In the following table, 8 crystals that contain silver are compared by their Fermi velocity and net spin moment per atom. These values come from calculations with PBE in Quantum ESPRESSO.

| crystal | mean Fermi velocity (×10⁵ m/s) | net moment per atom (μB) |
|---|---|---|
| NiAgPt2 (P4/mmm) | 3.5 | 0.27 |
| CoAg2Pb (Heusler) | 1.7 | 0.40 |
| ZnFeNiAg (Pmm2) | 3.0 | 0.81 |
| VAg3 (Cu3Au type) | 3.4 | 0.90 |
| Ag2Ru (antifluorite) | 2.6 | 0.64 |
| CoAg (P-3m1) | 4.9 | 0.86 |
| Co2NiAg (Pmm2) | 2.4 | 1.05 |
| TiCoNiAg (P4mm) | 2.5 | 0.03 |

Of the crystals in the table, Co2NiAg has the largest net spin moment per atom, at 1.05 μB, and TiCoNiAg has the smallest net spin moment per atom, at 0.03 μB. For this set of crystals, the net spin moment per atom does not follow the Fermi velocity in any obvious way.